Calculated minimum direct gap, electron affinity, surface energy and mean nearest-neighbour distance of films that contain gallium

Calculations with r2SCAN in the unnamed plane-wave code gave minimum direct gap, electron affinity, surface energy and mean nearest-neighbour distance for 12 films that contain gallium. The results are listed below.

```
crystal          crystal structure    film  minimum direct gap (eV)  electron affinity (eV)  surface energy (J/m²)  mean nearest-neighbour distance (Å)
GaInSb2(11-20)                 R3m   6.8 Å                      0.7                   4.508                    0.5                                 2.70
GaAg2BS4(100)                  I-4  11.0 Å                      1.6                   4.438                    0.7                                 2.12
InGaZnO4(11-20)                R3m   8.4 Å                      2.0                   4.331                    1.2                                 1.94
AlGaIn2P4(010)                  Cm  10.1 Å                      1.7                   4.197                    0.8                                 2.40
AlGaIn2Sb4(010)                 Cm   9.1 Å                      1.3                   3.865                    0.5                                 2.70
MgGaInO4(11-20)                R3m   8.4 Å                      2.3                   3.845                    1.4                                 1.95
AgGaS2(110)                  I-42d   6.0 Å                      2.4                   3.806                    0.5                                 2.28
GaAs(10-10)               wurtzite  10.5 Å                      1.4                   3.770                    0.6                                 2.41
Ga2O3(100)                    Pbcn   7.4 Å                      3.2                   3.654                    1.3                                 1.89
GaAlN2(11-20)                  R3m   6.3 Å                      2.6                   3.465                    2.2                                 1.84
Sr2TaGaO6(100)                I4/m   8.3 Å                      3.6                   2.500                    1.5                                 2.02
ScAlGaN3(11-20)               P3m1   8.1 Å                      2.2                   2.465                    1.7                                 1.90
```

Crystals with a larger mean nearest-neighbour distance mostly have a smaller minimum direct gap. AgGaS2(110) does not follow this. Its mean nearest-neighbour distance is larger than that of InGaZnO4(11-20), 2.28 Å against 1.94 Å. Yet its minimum direct gap is larger: 2.4 eV against 2.0 eV. Sr2TaGaO6(100) and ScAlGaN3(11-20) likewise do not follow the tendency. For Sr2TaGaO6(100), the mean nearest-neighbour distance is 2.02 Å. For ScAlGaN3(11-20), it is 1.90 Å. The minimum direct gap is 3.6 eV for Sr2TaGaO6(100) and 2.2 eV for ScAlGaN3(11-20). So Sr2TaGaO6(100) has the larger mean nearest-neighbour distance, but its minimum direct gap is larger. For the 4 crystals that contain oxygen, the minimum direct gap averages 2.8 eV. For the remaining crystals it averages 1.7 eV. The minimum direct gap is largest for Sr2TaGaO6(100) (3.6 eV) and smallest for GaInSb2(11-20) (0.7 eV).